## A survey of mean nearest-neighbour distance and minimum direct gap in films with (001) faces

Calculations with PBEsol in VASP 6.6.1 supplied the mean nearest-neighbour distance and minimum direct gap for the 13 films with (001) faces listed here.

| crystal | crystal structure | film | mean nearest-neighbour distance (Å) | minimum direct gap (eV) |
|---|---|---|---|---|
| Na2Li3Br5(001) | – | 14 Å, Na at the surface | 2.7009 | 4.7 |
| LuNbO4(001) | P2/c | 5.2 Å | 1.9142 | 4.0 |
| MgHf2O5(001) | Cmcm | 15.5 Å | 1.9723 | 3.9 |
| ZrHfO4(001) | – | 8 Å, O at the surface | 2.0091 | 3.4 |
| MgTiO3(001) | C2/m | 6.4 Å | 1.9049 | 3.1 |
| ZrO2(001) | rutile | 8.1 Å | 2.0064 | 3.1 |
| SiGeO4(001) | P2_1 | 21.1 Å | 1.6528 | 2.8 |
| LiGaO2(001) | P4_12_12 | 6.4 Å | 1.8206 | 2.7 |
| KNa2SbS4(001) | I-42m | 7.8 Å | 2.5802 | 2.4 |
| PbGeO3(001) | C2/m | 13.4 Å | 1.9491 | 1.4 |
| Ba2PbSe3(001) | – | 9 Å, Ba at the surface | 3.0850 | 1.2 |
| Sr2Cd3O5(001) | – | 12 Å, Sr at the surface | 2.3487 | 0.8 |
| OsS2(001) | Pa-3 | 8.4 Å | 2.2395 | 0.5 |

Within this set, minimum direct gap and mean nearest-neighbour distance vary without an evident link. Of all the entries, Na2Li3Br5(001) shows the largest minimum direct gap and OsS2(001) the smallest: 4.7 eV against 0.5 eV.